**Crystals of space group P1 that contain arsenic: calculated band gap, lattice parameter b and density**

Using GPAW at the PBE level, we have calculated the band gap, lattice parameter b and density of 8 crystals of space group P1 that contain arsenic. The results are collected in the table below.

| crystal | band gap (eV) | b (Å) | density (g/cm³) |
|---|---|---|---|
| TaNbMo2As8 | 0.0 | 6.73 | 8.285 |
| Nb4AsP3 | 0.0 | 6.75 | 6.834 |
| CoCuAs2P2 | 0.0 | 5.00 | 5.708 |
| Al5GaSb2As4 | 0.9 | 7.22 | 4.035 |
| Al7Sb3AsP3 | 1.2 | 7.13 | 3.451 |
| Al7SbAs3P3 | 1.4 | 6.98 | 3.216 |
| Al2GaAs2P | 1.4 | 6.94 | 3.699 |
| Al5InAs3P3 | 1.5 | 6.96 | 3.411 |

On the whole, the data show an inverse tendency, with a smaller band gap mostly found alongside a higher density. One exception is Al2GaAs2P relative to Al7Sb3AsP3. The density is 3.699 g/cm³ for Al2GaAs2P and 3.451 g/cm³ for Al7Sb3AsP3, but the band gap of Al2GaAs2P, 1.4 eV, is larger than the 1.2 eV of Al7Sb3AsP3. Averaged over the 5 crystals that contain aluminium, the density is 3.562 g/cm³. For the other crystals the mean is 6.942 g/cm³. It is well established that PBE tends to underestimate band gaps relative to experiment. The synthesisability of all these crystals cannot be assessed from such calculations, and certain of them are known only as hypothetical structures.